# The mean nearest-neighbour distance and formation energy of crystals of the NiAs type that contain nitrogen, as calculated

Below are the mean nearest-neighbour distance and formation energy of 6 crystals of the NiAs type that contain nitrogen, all calculated with LDA in Quantum ESPRESSO 7.5.

```
crystal  mean nearest-neighbour distance (Å)  formation energy (eV/atom)
ZrN                                     2.26                      -2.146
HfN                                     2.24                      -1.807
NbN                                     2.18                      -1.569
MoN                                     2.14                      -0.569
GaN                                     2.11                      -0.208
BN                                      1.74                       0.134
```

Sorted by mean nearest-neighbour distance, the crystals stand in exactly the reverse order from that by formation energy, without exception. In terms of formation energy, the range runs from -2.146 eV/atom for ZrN up to 0.134 eV/atom for BN.